The following table holds calculated values. It gives the minimum direct gap and mean nearest-neighbour distance for 16 crystals that contain germanium. The calculations used LDA in CP2K 2026.2.

\begin{tabular}{lrrr}
\hline
crystal & structure & minimum direct gap (eV) & mean nearest-neighbour distance (Å) \\
\hline
ScGeSe2I & I-4m2 & 0.8 & 2.65 \\
Ge5Te2Se2S & Cm & 0.3 & 2.63 \\
MgAg2GeSe4 & I-4 & 0.3 & 2.45 \\
SiGe15 & P3m1 & 0.2 & 2.41 \\
Si5Ge11 & P3m1 & 0.3 & 2.38 \\
SiGe2 & P3m1 & 0.9 & 2.38 \\
Si3Ge & Pmc2\_1 & 0.4 & 2.34 \\
Mg3SiGe2N6 & C2/m & 2.9 & 2.00 \\
ZrGe2SnO6 & R3m & 2.7 & 1.98 \\
GeC & P6\_3mc & 3.8 & 1.95 \\
Si4GeC5 & I-4m2 & 1.6 & 1.88 \\
Ga4GeO8 & C2/m & 2.3 & 1.84 \\
Zn2SiGeN4 & Pc & 3.2 & 1.82 \\
SiGeO4 & P-42\_1m & 3.3 & 1.78 \\
GeC5 & P3m1 & 2.9 & 1.58 \\
CaGeH2O4 & I-42d & 4.7 & 1.42 \\
\hline
\end{tabular}

ScGeSe2I has the largest mean nearest-neighbour distance in the table, at 2.65 Å. CaGeH2O4 has the smallest, at 1.42 Å. In most cases, the crystal with the larger minimum direct gap has the smaller mean nearest-neighbour distance. GeC and GeC5 go against this tendency. The minimum direct gap of GeC is larger, at 3.8 eV against 2.9 eV. Yet its mean nearest-neighbour distance is larger, at 1.95 Å against 1.58 Å. Another counterexample involves ScGeSe2I and SiGe15. Of the two, ScGeSe2I has the larger minimum direct gap: 0.8 eV, while SiGe15 has 0.2 eV. Still, ScGeSe2I has a mean nearest-neighbour distance of 2.65 Å, which is larger than the 2.41 Å of SiGe15.